Minimum direct gaps for a set of crystals of space group P-3m1

The minimum direct gaps given here for 6 crystals of space group P-3m1 came from PBE calculations run in FLEUR. No calculation was needed for the mean atomic mass, which followed from the formula.

```
crystal     minimum direct gap (eV)  mean atomic mass (u)
Li2AgF3                        2.31                  29.8
Na5LiF6                        6.20                  19.7
Li2SnN2                        2.03                  32.1
CsCu3O2                        1.47                  59.3
Sr3MgNb2O9                     3.01                  41.1
Ag3HBr2                        0.65                  80.7
```

In most pairs of crystals, the one with the larger minimum direct gap had the lower mean atomic mass. Sr3MgNb2O9 and Li2AgF3 did not fit this. The minimum direct gap of Sr3MgNb2O9 was larger (3.01 eV against 2.31 eV), but its mean atomic mass, 41.1 u, was higher than the 29.8 u of Li2AgF3. The minimum direct gap was largest for Na5LiF6 and smallest for Ag3HBr2, with values of 6.20 eV and 0.65 eV.